Below are the minimum direct gap, ionisation energy and electron affinity of 8 films that contain sulfur. All values were calculated with HSE06 using VASP. All geometries come from an earlier relaxation with r2SCAN.

```
crystal         crystal structure    film  minimum direct gap (eV)  ionisation energy (eV)  electron affinity (eV)
TiSnS4(110)                  Imma   5.0 Å                    1.834                    6.63                    4.80
Cd3SeS2(100)                 Imm2   8.4 Å                    2.547                    6.51                    3.97
HgS(110)              zinc blende  12.5 Å                    1.248                    6.10                    4.86
RuS2(001)                    Pa-3  11.2 Å                    2.125                    5.74                    3.81
InCd2CuS4(100)              I-42m  14.1 Å                    1.865                    5.63                    3.88
Cd3Se2S(001)                 Immm  11.8 Å                    0.551                    5.49                    4.94
NaYbS2(11-20)                R-3m   5.8 Å                    2.808                    5.21                    2.40
Pb3Se2S(001)                 Immm  12.8 Å                    1.501                    5.03                    3.55
```

Of the crystals in the table, Cd3Se2S(001) has the largest electron affinity, at 4.94 eV, and NaYbS2(11-20) the smallest, at 2.40 eV. Where the minimum direct gap is larger, the electron affinity is usually smaller. A case that breaks the pattern is Cd3SeS2(100) next to Pb3Se2S(001). Its minimum direct gap is larger, 2.547 eV compared with 1.501 eV, and still its electron affinity is larger, 3.97 eV compared with 3.55 eV.